## Ionisation energy, band gap, surface energy and mean nearest-neighbour distance across films with (010) faces

PBEsol calculations in the unnamed code gave the ionisation energy, band gap, surface energy and mean nearest-neighbour distance listed here for 19 films with (010) faces.

| crystal | crystal structure | film | ionisation energy (eV) | band gap (eV) | surface energy (J/m²) | mean nearest-neighbour distance (Å) |
|---|---|---|---|---|---|---|
| SiO2(010) | Pna2_1 | 10.6 Å | 8.0 | 3.8 | 2.018 | 1.595 |
| CaO2(010) | C2/c | 3.5 Å | 5.2 | 2.9 | 0.973 | 1.726 |
| KClO3(010) | P2_1/m | 11.2 Å | 6.7 | 5.1 | 0.180 | 1.740 |
| NbAlO4(010) | Pbcn | 11.3 Å | 6.8 | 2.7 | 1.146 | 1.834 |
| HfSiO4(010) | Cmmm | 9.8 Å | 6.8 | 1.0 | 1.496 | 1.853 |
| ScTaO4(010) | P2/c | 11.3 Å | 7.0 | 4.0 | 0.944 | 1.928 |
| CdGeN2(010) | Pna2_1 | 13.7 Å | 5.9 | 1.0 | 1.561 | 1.929 |
| YNbO4(010) | C2/c | 16.4 Å | 7.1 | 3.3 | 1.300 | 1.934 |
| LaTaO4(010) | C2/c | 17.1 Å | 6.9 | 3.8 | 1.166 | 1.964 |
| ZrO2(010) | Pca2_1 | 15.2 Å | 7.1 | 3.4 | 1.794 | 2.065 |
| HfO2(010) | Pnma | 6.6 Å | 7.9 | 4.8 | 1.005 | 2.085 |
| Mg4ZnO5(010) | Immm | 4.2 Å | 5.0 | 2.7 | 0.955 | 2.104 |
| Y2ScInN4(010) | C2/m | 5.0 Å | 3.4 | 0.1 | 2.426 | 2.175 |
| CaF2(010) | Pnma | 8.9 Å | 7.7 | 6.6 | 0.646 | 2.241 |
| In4Te3O3(010) | Cm | 6.3 Å | 5.5 | 0.6 | 0.454 | 2.293 |
| Al5As2P3(010) | Imm2 | 9.8 Å | 5.6 | 0.9 | 0.835 | 2.372 |
| AlGaIn2P4(010) | Cm | 10.0 Å | 5.4 | 1.0 | 0.788 | 2.393 |
| Sr2ZnBiP(010) | P2_1/m | 8.9 Å | 4.0 | 0.7 | 0.783 | 2.576 |
| Mg2Cd3Te3Se2(010) | Cm | 4.5 Å | 5.7 | 2.3 | 0.299 | 2.596 |

At 8.0 eV, the ionisation energy of SiO2(010) is the highest in the table. At 3.4 eV, that of Y2ScInN4(010) is the lowest. A larger band gap tends to go with a higher ionisation energy. KClO3(010) and YNbO4(010) are an exception. With 5.1 eV against 3.3 eV, KClO3(010) has the larger band gap, yet its ionisation energy of 6.7 eV is lower than the 7.1 eV of YNbO4(010). The 3 crystals that contain indium have a mean ionisation energy of 4.8 eV, the others one of 6.5 eV.